The table below lists the minimum direct gaps of 10 crystals that contain bismuth, which I calculated with HSEsol in VASP. Structural relaxation was done separately, with PBEsol, before the calculations reported here. Unlike the calculated columns, the mean atomic mass needs nothing beyond the formula. Some of these crystals exist only on paper, and calculations like these do not show which of them can be made.

| crystal | structure | minimum direct gap (eV) | mean atomic mass (u) |
|---|---|---|---|
| Sc2AlBiO6 | R3 | 3.90 | 42 |
| NaTi2BiO6 | P4mm | 3.99 | 42 |
| ScAlBi2O6 | P4/mmm | 2.13 | 59 |
| ZnSiBi2O6 | R3 | 4.26 | 61 |
| ZnGeBi2O6 | R3 | 4.45 | 65 |
| ZnSnBi2O6 | R3 | 4.46 | 70 |
| KHf2BiO6 | Amm2 | 5.19 | 70 |
| VPb2BiO6 | Amm2 | 2.02 | 77 |
| ZnPbBi2O6 | R3 | 2.96 | 79 |
| SnPbBi2O6 | R-3 | 2.71 | 84 |

Knowing the mean atomic mass of a crystal in this set tells me little about its minimum direct gap. Crystals that contain lead (3 of them) average 2.56 eV in minimum direct gap, while the remaining ones average 4.05 eV.